Using Quantum ESPRESSO 7.5 with PBEsol, we obtained the heat capacity at 300 K and linear thermal expansion coefficient at 300 K of 12 crystals of the NiAs type, listed below.

```
crystal,isobaric heat capacity at 300 K (J/(K·mol of atoms)),linear thermal expansion at 300 K (×10⁻⁶/K)
PdTe,25.28,12.13
NiTe,25.16,13.83
RhTe,25.15,11.05
PdSb,25.07,11.61
AlAg,24.74,18.00
AlRh,23.35,9.79
TiS,22.20,9.86
MoP,21.91,6.38
VP,21.45,7.51
TaN,18.98,4.61
NbC,18.83,5.38
NbN,18.57,4.73
```

As a general tendency, the linear thermal expansion coefficient at 300 K is larger in crystals whose heat capacity at 300 K is higher. PdTe and AlAg go against this trend: PdTe has the higher heat capacity at 300 K of the two (25.28 J/(K·mol of atoms) against 24.74 J/(K·mol of atoms)), yet its linear thermal expansion coefficient at 300 K is smaller (12.13 ×10⁻⁶/K against 18.00 ×10⁻⁶/K). For the 3 crystals that contain tellurium, the heat capacity at 300 K averages 25.20 J/(K·mol of atoms). The other crystals average 21.68 J/(K·mol of atoms).